This log entry collects the elastic constant C33, elastic constant C12, maximum zone-centre phonon frequency without LO shift and effective electron mass of 9 crystals of two elements, calculated at the LDA level in SIESTA.

```
crystal          C33 (GPa)  C12 (GPa)  max. phonon at Γ, no LO shift (cm⁻¹)  electron mass (mₑ)
MgTe (wurtzite)       59.8         33                                 272.1                 0.2
GaP (wurtzite)       194.7         55                                 375.8                 0.2
ZnS (P6_3mc)         151.6         66                                 370.4                 0.2
PbO (P4/nmm)          21.0         75                                 425.8                 0.3
BP (P-6m2)            29.1        126                                 997.6                 0.3
BN (wurtzite)       1108.5        151                                1137.9                 0.4
BN (R3m)              42.1        232                                1418.0                 0.5
MoS2 (R3m)            59.6         64                                 470.4                 0.6
NaN3 (R-3m)          123.8         20                                2199.0                 1.4
```

Among the 3 crystals that contain nitrogen, the mean effective electron mass comes to 0.8 mₑ, while the others have a mean of 0.3 mₑ. On the whole, effective electron mass and maximum zone-centre phonon frequency without LO shift rise together. Where the effective electron mass is larger, the maximum zone-centre phonon frequency without LO shift is mostly higher too. Compared with BN (wurtzite), MoS2 has a larger effective electron mass, 0.6 mₑ against 0.4 mₑ, and nevertheless a lower maximum zone-centre phonon frequency without LO shift, 470.4 cm⁻¹ against 1137.9 cm⁻¹.